The table lists the volume per atom, density and Fermi velocity of 14 crystals of space group Cmmm, as calculated with PBEsol in VASP 6.6.1. The mean atomic mass is not a result of the calculations but follows from the chemical formula.

| crystal | volume per atom (Å³) | mean atomic mass (u) | density (g/cm³) | mean Fermi velocity (×10⁵ m/s) |
|---|---|---|---|---|
| Sn | 27.88 | 118.7 | 7.07 | 13.60 |
| ZnAu3 | 16.36 | 164.1 | 16.65 | 9.57 |
| AlCu | 13.42 | 45.3 | 5.60 | 8.52 |
| NbW3 | 16.08 | 161.1 | 16.64 | 7.50 |
| TaW3 | 16.11 | 183.1 | 18.87 | 7.47 |
| VW3 | 15.06 | 150.6 | 16.60 | 6.03 |
| NbCr | 14.39 | 72.5 | 8.36 | 5.66 |
| HfTa3 | 18.47 | 180.3 | 16.22 | 3.77 |
| FePt3 | 14.34 | 160.3 | 18.55 | 3.70 |
| Co2RhRu | 11.81 | 80.5 | 11.31 | 3.55 |
| AuRh3 | 14.34 | 126.4 | 14.64 | 3.17 |
| Fe2CoPd | 12.09 | 69.3 | 9.51 | 3.11 |
| AlCo2Mo | 12.13 | 60.2 | 8.24 | 2.74 |
| MnCo | 10.73 | 56.9 | 8.81 | 2.57 |

The highest Fermi velocity in the table is found for Sn (13.60 ×10⁵ m/s), the lowest for MnCo (2.57 ×10⁵ m/s). As a rule, crystals whose Fermi velocity is higher also have a larger volume per atom. An exception is formed by AlCu and HfTa3: AlCu has the higher Fermi velocity (8.52 ×10⁵ m/s against 3.77 ×10⁵ m/s), yet its volume per atom is smaller (13.42 Å³ against 18.47 Å³). No steady trend in the Fermi velocity is seen along the series VW3 6.03 ×10⁵ m/s, NbW3 7.50 ×10⁵ m/s, TaW3 7.47 ×10⁵ m/s, in which a single element moves down its group. Crystals that contain cobalt, 4 in number, average 2.99 ×10⁵ m/s in Fermi velocity, while the remaining crystals average 6.90 ×10⁵ m/s.